Calculated band gap, lattice parameter a and density of crystals of space group Cmm2 that contain phosphorus

The table lists the band gap, lattice parameter a and density of 13 crystals of space group Cmm2 that contain phosphorus, calculated with PBEsol in VASP 6.6.1. Mean atomic mass: from the formula, not computed.

<table>
<tr><th>crystal</th><th>band gap (eV)</th><th>a (Å)</th><th>mean atomic mass (u)</th><th>density (g/cm³)</th></tr>
<tr><td>GaIn3Sb2P2</td><td>0.000</td><td>8.559</td><td>90.0</td><td>5.28</td></tr>
<tr><td>AlGa3As2P2</td><td>1.155</td><td>7.850</td><td>56.0</td><td>4.34</td></tr>
<tr><td>AlGa3P2N2</td><td>0.000</td><td>7.011</td><td>40.8</td><td>4.45</td></tr>
<tr><td>Mg3Sb2As2P2</td><td>0.000</td><td>8.671</td><td>58.7</td><td>3.68</td></tr>
<tr><td>Ga2In2SbP3</td><td>0.000</td><td>8.175</td><td>73.0</td><td>4.91</td></tr>
<tr><td>Y3ZnTlAs2P2</td><td>0.816</td><td>8.979</td><td>83.1</td><td>4.59</td></tr>
<tr><td>Sc3Al3Ga2P8</td><td>0.769</td><td>7.877</td><td>37.7</td><td>2.82</td></tr>
<tr><td>In2B2SbP3</td><td>0.000</td><td>6.492</td><td>58.2</td><td>5.04</td></tr>
<tr><td>Al2In2SbP3</td><td>0.357</td><td>8.204</td><td>62.3</td><td>4.17</td></tr>
<tr><td>Ga2AsP</td><td>1.075</td><td>7.845</td><td>61.3</td><td>4.78</td></tr>
<tr><td>AlGaIn2As2P2</td><td>0.645</td><td>8.117</td><td>67.3</td><td>4.66</td></tr>
<tr><td>GaB3Sb2P2</td><td>0.000</td><td>7.107</td><td>51.0</td><td>5.09</td></tr>
<tr><td>AlIn3As2P2</td><td>0.623</td><td>8.291</td><td>72.9</td><td>4.78</td></tr>
</table>

A larger lattice parameter a mostly goes with a higher mean atomic mass in this table. Mg3Sb2As2P2 runs against this: its lattice parameter a is larger than that of Ga2In2SbP3 (8.671 Å against 8.175 Å), yet its mean atomic mass is lower (58.7 u against 73.0 u). The same holds for Sc3Al3Ga2P8 against In2B2SbP3: lattice parameter a 7.877 Å against 6.492 Å, hence larger for Sc3Al3Ga2P8, while the mean atomic mass of Sc3Al3Ga2P8 (37.7 u) is lower than the 58.2 u of In2B2SbP3. Y3ZnTlAs2P2 has the largest lattice parameter a in the table (8.979 Å), and In2B2SbP3 has the smallest lattice parameter a (6.492 Å). Although Sc3Al3Ga2P8 and Ga2AsP are close in lattice parameter a (7.877 Å and 7.845 Å), the mean atomic mass of Sc3Al3Ga2P8 is 37.7 u and that of Ga2AsP is 61.3 u. Band gaps calculated with PBEsol are usually smaller than measured ones.